For each of 11 sheets that contain sulfur, the workflow calculated the ionisation energy and electron affinity with SCAN, using GPAW 26.7.0. The results are collected in the following table. A prior relaxation with PBE+D3(BJ) provided the crystal structures on which these calculations are based.

```
crystal                         form  ionisation energy (eV)  electron affinity (eV)
SiS2                        2 layers                   6.754                   3.186
WS2                     single layer                   5.928                   3.959
Cu2WS4                      2 layers                   5.925                   4.242
MoS2                    single layer                   6.177                   4.314
WSeS                        2 layers                   5.882                   4.346
PtS2                        3 layers                   5.616                   4.838
ZrHfS4                  single layer                   6.713                   5.285
ZrS2     parallel, S over a deeper S                   6.737                   5.373
SnS2                        3 layers                   6.977                   5.374
HfTiS4                  single layer                   6.343                   5.687
TiS2           turned 180°, S over S                   5.954                   5.921
```

The values for electron affinity and ionisation energy appear unrelated in this table. The highest ionisation energy in this set belongs to SnS2 (6.977 eV), and the lowest ionisation energy belongs to PtS2 (5.616 eV). Averaged over the 3 crystals that contain tungsten, the ionisation energy is 5.912 eV. For the rest of the table the mean is 6.409 eV.